Table of mean nearest-neighbour distance, density and band gap for crystals with the spinel structure that contain sulfur

This table collects calculated mean nearest-neighbour distance, density and band gap for 9 crystals with the spinel structure that contain sulfur, obtained with PBEsol in VASP.

| crystal | mean nearest-neighbour distance (Å) | density (g/cm³) | band gap (eV) |
|---|---|---|---|
| LiTi2S4 | 2.3386 | 3.05 | 0.000 |
| Cr2HgS4 | 2.3997 | 5.47 | 0.000 |
| Lu2MgS4 | 2.5180 | 5.21 | 1.838 |
| Cr2CdS4 | 2.4010 | 4.37 | 0.205 |
| In2HgS4 | 2.5648 | 5.76 | 0.440 |
| FeNi2S4 | 2.1352 | 5.07 | 0.000 |
| Co2PdS4 | 2.2316 | 5.59 | 0.000 |
| CuRh2S4 | 2.2824 | 5.75 | 0.000 |
| Fe2GeS4 | 2.2599 | 4.69 | 0.000 |

- Most crystals with a larger mean nearest-neighbour distance also show a larger band gap.
- In2HgS4 has a larger mean nearest-neighbour distance than Lu2MgS4, 2.5648 Å against 2.5180 Å. Its band gap is nevertheless smaller, 0.440 eV against 1.838 eV.
- The mean nearest-neighbour distance ranges from 2.1352 Å for FeNi2S4 to 2.5648 Å for In2HgS4.